Crystals of space group P-4m2: mean nearest-neighbour distance, elastic constant C13 and Poisson's ratio

Listed here are 8 crystals of space group P-4m2 with their mean nearest-neighbour distance, elastic constant C13 and Poisson's ratio. I obtained every value from PET-MAD-S 1.6 calculations run in UPET.

```
crystal   mean nearest-neighbour distance (Å)  C13 (GPa)  Poisson's ratio
Ga3InSb4                               2.6858       34.7             0.26
Al4Bi3As                               2.6648       36.4             0.25
GaAlAs2                                2.4566       48.6             0.25
GaCuSe2                                2.4101       53.0             0.31
GaAlP2                                 2.3654       58.0             0.25
YGaN2                                  2.0661      123.3             0.36
TiSiC2                                 1.9364      142.1             0.31
Cu2NF                                  1.9343       95.3             0.45
```

I see a general tendency for the elastic constant C13 to decrease as the mean nearest-neighbour distance increases. YGaN2 and Cu2NF go against this: YGaN2 has the larger mean nearest-neighbour distance of the two (2.0661 Å against 1.9343 Å), yet its elastic constant C13 is higher (123.3 GPa against 95.3 GPa).

With mean nearest-neighbour distance values of 1.9364 Å and 1.9343 Å, TiSiC2 and Cu2NF are almost equal in this respect, yet their elastic constant C13 differs clearly: 142.1 GPa against 95.3 GPa. The mean nearest-neighbour distance is largest for Ga3InSb4 and smallest for Cu2NF.